**Table of lattice parameter a and density for crystals of space group P3m1 that contain phosphorus**

The table lists the lattice parameter a and density of 9 crystals of space group P3m1 that contain phosphorus, calculated with PBE in Quantum ESPRESSO. The formula alone determines the mean atomic mass given in the table.

| crystal | mean atomic mass (u) | a (Å) | density (g/cm³) |
|---|---|---|---|
| B3P2N | 18.1 | 3.016 | 3.0 |
| B3AsPN | 25.4 | 3.098 | 4.0 |
| AlBPN | 20.7 | 3.174 | 3.0 |
| MgSnP2 | 51.2 | 4.167 | 3.3 |
| AlGaIn2As3P | 72.8 | 4.171 | 4.7 |
| Ga3Sb2P | 80.6 | 4.216 | 5.0 |
| GaInSbP | 84.3 | 4.285 | 5.0 |
| GaInBiP | 106.1 | 4.301 | 6.0 |
| Al3Ga3Sb5P | 77.5 | 4.310 | 4.5 |

On the whole, sorting by lattice parameter a also sorts by mean atomic mass, with some departures. Al3Ga3Sb5P and GaInSbP do not fit. The lattice parameter a is larger for Al3Ga3Sb5P (4.310 Å against 4.285 Å), while the mean atomic mass of Al3Ga3Sb5P is lower (77.5 u against 84.3 u). Lattice parameter a ranges from 3.016 Å for B3P2N to 4.310 Å for Al3Ga3Sb5P. Volumes from PBE tend to be slightly too large, which makes the densities slightly too low.